The table below lists lattice parameter a and density for 8 crystals of the CsCl type that contain tantalum. All values were calculated with PET-OMAD-S in UPET.

```
crystal	a (Å)	density (g/cm³)
TiTa	3.231	11.27
TaCu	3.080	13.89
TaV	3.129	12.57
TaMo	3.195	14.10
TaNb	3.278	12.91
TaRu	3.139	15.14
TaAl	3.200	10.53
TaW	3.209	18.33
```

The density of TaW is the highest here, 18.33 g/cm³. The density of TaAl is the lowest, 10.53 g/cm³. Lattice parameter a and density don't seem to be related here in any clear way. TaMo and TaAl have nearly the same lattice parameter a, 3.195 Å and 3.200 Å. Their density differs clearly, 14.10 g/cm³ against 10.53 g/cm³.